# Computed minimum optical phonon frequency and bulk modulus for crystals that contain cadmium

Using UPET 0.3.1 with PET-MAD-S 1.6+D3(BJ), we computed the minimum optical phonon frequency and bulk modulus of 7 crystals that contain cadmium, and the table reports the results.

| crystal | min. optical phonon at Γ (cm⁻¹) | bulk modulus (GPa) |
|---|---|---|
| CdHgI4 (P-4m2) | 15 | 13.72 |
| CdAg2SiTe4 (I-42m) | 31 | 47.24 |
| Cd2SeS (P-4m2) | 45 | 56.60 |
| Cd4HgTe3Se2 (R3m) | 18 | 43.27 |
| BeCdSeS (P3m1) | 75 | 64.02 |
| Cd2Hg2Te3Se (Cm) | 14 | 42.13 |
| ZnCdAsI (R3m) | 43 | 32.12 |

As a rule, though not without exceptions, the crystals with the higher bulk moduli also show the higher minimum optical phonon frequencies. Compared with ZnCdAsI, Cd4HgTe3Se2 has a higher bulk modulus (43.27 GPa versus 32.12 GPa) but a minimum optical phonon frequency that is lower (18 cm⁻¹ versus 43 cm⁻¹), contrary to the general tendency.

Averaged over the 4 crystals that contain selenium, the bulk modulus is 51.51 GPa. For the remaining crystals, the average is 31.03 GPa. Among these crystals, BeCdSeS has the highest bulk modulus, 64.02 GPa, and CdHgI4 the lowest, 13.72 GPa.